# Films with (11-20) faces: minimum direct gap and ionisation energy

I calculated the minimum direct gap and ionisation energy of 8 films with (11-20) faces with PBE+D3(BJ), running GPAW, and set out the values in the table below. The crystal structures used here had previously been relaxed with PBE.

```
crystal,crystal structure,film,minimum direct gap (eV),ionisation energy (eV)
CaClF(11-20),P6_3/mmc,3.9 Å,5.33,8.1
ZnBeTeS(11-20),R3m,3.9 Å,3.40,5.9
GaAlP2(11-20),R3m,3.9 Å,2.20,5.9
Cd3TeSeS(11-20),P3m1,6.6 Å,1.55,5.6
CdTe(11-20),wurtzite,7.0 Å,1.82,5.5
ZnSiN2(11-20),R-3m,5.7 Å,1.14,5.4
Al2PN(11-20),P3m1,7.0 Å,1.53,5.3
Ge3Sn(11-20),R3m,"6.4 Å, H-capped",1.20,4.5
```

The ionisation energy ranges from 4.5 eV for Ge3Sn(11-20) to 8.1 eV for CaClF(11-20). A higher ionisation energy goes, in most cases, with a larger minimum direct gap. Consider Cd3TeSeS(11-20) and CdTe(11-20). The ionisation energy is 5.6 eV for Cd3TeSeS(11-20) and 5.5 eV for CdTe(11-20), so Cd3TeSeS(11-20) has the higher ionisation energy. Its minimum direct gap, however, is smaller: 1.55 eV, as against 1.82 eV.